## Formation energy, volume per atom and band gap of crystals with the cubic perovskite structure from calculation

For this numerical experiment the formation energy, volume per atom and band gap of 9 crystals with the cubic perovskite structure were calculated with r2SCAN, using GPAW 26.7.0, and the results are collected in the following table. The mean atomic mass in the table is not a result of the calculations but follows directly from the chemical formula.

| crystal | formation energy (eV/atom) | volume per atom (Å³) | mean atomic mass (u) | band gap (eV) |
|---|---|---|---|---|
| KPbBr3 | -1.47 | 41.4 | 97 | 1.97 |
| KHgBr3 | -1.20 | 34.5 | 96 | 0.00 |
| CsTlCl3 | -1.54 | 33.3 | 89 | 0.00 |
| SrGeSe3 | -0.78 | 25.9 | 79 | 0.00 |
| HfSnO3 | -2.53 | 14.0 | 69 | 2.13 |
| CsSrCl3 | -2.62 | 36.4 | 65 | 5.76 |
| CsCdF3 | -2.72 | 17.9 | 60 | 4.08 |
| BaAgF3 | -2.59 | 18.5 | 60 | 0.67 |
| BaGeO3 | -2.28 | 12.1 | 52 | 0.00 |

A general tendency emerges from the data, in that a larger volume per atom is usually found in crystals with a higher mean atomic mass. Not all crystals follow the trend, as CsTlCl3 and CsSrCl3 show. The mean atomic mass is higher for CsTlCl3 (89 u versus 65 u), but the volume per atom of CsTlCl3, 33.3 Å³, is smaller than that of CsSrCl3, 36.4 Å³. The volume per atom spans a range from 12.1 Å³ for BaGeO3 up to 41.4 Å³ for KPbBr3.